**Calculated density, formation energy, density of states near the Fermi level and volume per atom for crystals of space group C2/m**

The unnamed code was used to calculate the density, formation energy, density of states near the Fermi level and volume per atom of 10 crystals of space group C2/m with r2SCAN, and the results were entered in the table.

| crystal | density (g/cm³) | formation energy (eV/atom) | DOS within 0.2 eV of the Fermi level (states/eV per atom) | volume per atom (Å³) |
|---|---|---|---|---|
| ZnAlIr4B4 | 13.413 | -0.41 | 0.20 | 11.20 |
| Ta2I | 12.641 | 0.50 | 0.80 | 21.40 |
| TaAg5 | 11.589 | 0.23 | 0.41 | 17.20 |
| Hf6Al2CN | 11.274 | -0.88 | 0.47 | 16.95 |
| Zr2Nb2ReW | 10.739 | -0.20 | 0.58 | 19.03 |
| ZrTaC2 | 10.265 | -0.93 | 0.26 | 11.98 |
| Nb2Mo3 | 9.562 | -0.09 | 0.52 | 16.45 |
| MoAs2 | 8.023 | -0.28 | 0.33 | 16.96 |
| InSn | 7.212 | 0.12 | 0.46 | 26.88 |
| Al5Ag | 4.127 | 0.03 | 0.35 | 16.28 |

The largest volume per atom was calculated for InSn, at 26.88 Å³, and the smallest volume per atom for ZnAlIr4B4, at 11.20 Å³. A higher density of states near the Fermi level mostly went together with a larger volume per atom. Compared with TaAg5, Nb2Mo3 had a higher density of states near the Fermi level, 0.52 states/eV per atom against 0.41 states/eV per atom, but a smaller volume per atom, 16.45 Å³ against 17.20 Å³, contrary to the tendency.